Here we list volume per atom, degree of spin polarisation near the Fermi level and density for 8 crystals of three elements. The calculations used PBE and were run in Quantum ESPRESSO. Mean atomic mass comes from the chemical formula, not from the calculations.

```
crystal,structure,volume per atom (Å³),degree of spin polarisation (%),density (g/cm³),mean atomic mass (u)
Li2FeTe2,P-4m2,25.892,98,4.168,65
CsTiBr3,P6_3/mmc,33.239,81,4.201,84
Fe3Co2Ni,P-3m1,11.525,76,8.263,57
CoNiCu2,P2/m,11.476,65,8.852,61
FeCoB2,Pmc2_1,7.846,63,7.217,34
Co3Ni2Ru,P-3m1,11.532,45,9.486,66
NiPdPt2,Pmmm,14.476,41,15.924,139
MnNi2Ge,Heusler,12.234,23,8.312,61
```

The degree of spin polarisation near the Fermi level is highest for Li2FeTe2 and lowest for MnNi2Ge. The values are 98 % and 23 %. Crystals with a higher density mostly have a lower degree of spin polarisation near the Fermi level. There are exceptions. Compare Co3Ni2Ru and MnNi2Ge. Co3Ni2Ru has the higher density, 9.486 g/cm³ against 8.312 g/cm³. But its degree of spin polarisation near the Fermi level is higher, 45 % against 23 %. Compare Fe3Co2Ni (density 8.263 g/cm³, degree of spin polarisation near the Fermi level 76 %) with MnNi2Ge (density 8.312 g/cm³, degree of spin polarisation near the Fermi level 23 %). The density is close, the degree of spin polarisation near the Fermi level is clearly different. PBE tends to overestimate volumes slightly. The densities it gives are then slightly too low.